## Computed energy above the bulk, layer spacing and effective electron mass of some sheets that contain oxygen

Using VASP, the energy above the bulk, layer spacing and effective electron mass of 18 sheets that contain oxygen were calculated with rev-vdW-DF2. The results are set out in the table below.

| crystal | form | energy above the bulk (J/m²) | layer spacing (Å) | electron mass (mₑ) |
|---|---|---|---|---|
| BiIO | 2 layers | 0.3 | 9.26 | 0.18 |
| Bi2BrClO2 | 2 layers | 0.3 | 7.87 | 0.27 |
| SnO2 | 5 layers | 0.3 | 4.42 | 0.27 |
| Tl4O3 | 2 layers | 0.3 | 10.41 | 0.35 |
| MgPbO2 | 4 layers | 0.2 | 4.61 | 0.38 |
| GeO | 2 layers | 0.5 | 4.44 | 0.38 |
| Tl2O | 4 layers | 0.3 | 6.38 | 0.43 |
| Hg2MoO4 | 2 layers | 0.6 | 5.93 | 0.48 |
| MgSnO2 | 2 layers | 0.4 | 10.44 | 0.56 |
| MoBr2O2 | 2 layers | 0.2 | 7.57 | 0.66 |
| NiH2O2 | 3 layers | 0.6 | 4.49 | 0.80 |
| PtO2 | 3 layers | 0.4 | 4.12 | 0.98 |
| CrClO | 2 layers | 0.2 | 7.77 | 0.98 |
| Sb2S2O | 2 layers | 0.4 | 5.33 | 1.14 |
| NbSn2BiO6 | 2 layers | 0.2 | 6.66 | 1.52 |
| Ge3Sb2O9 | 2 layers | 0.7 | 4.81 | 1.78 |
| TiGeO3 | 2 layers | 0.2 | 6.56 | 2.35 |
| V2Sn3O8 | 3 layers | 0.3 | 6.72 | 2.54 |

No crystal in the table exceeds V2Sn3O8 in effective electron mass, which reaches 2.54 mₑ there, and none falls below BiIO, at 0.18 mₑ. In this table, layer spacing and effective electron mass show no clear relation to each other. Compare NbSn2BiO6 and V2Sn3O8. Their layer spacing is almost equal, at 6.66 Å and 6.72 Å, whereas the effective electron mass is 1.52 mₑ for the one and 2.54 mₑ for the other. Averaged over the 3 crystals that contain germanium, the effective electron mass is 1.50 mₑ. Over the remaining crystals it is 0.77 mₑ.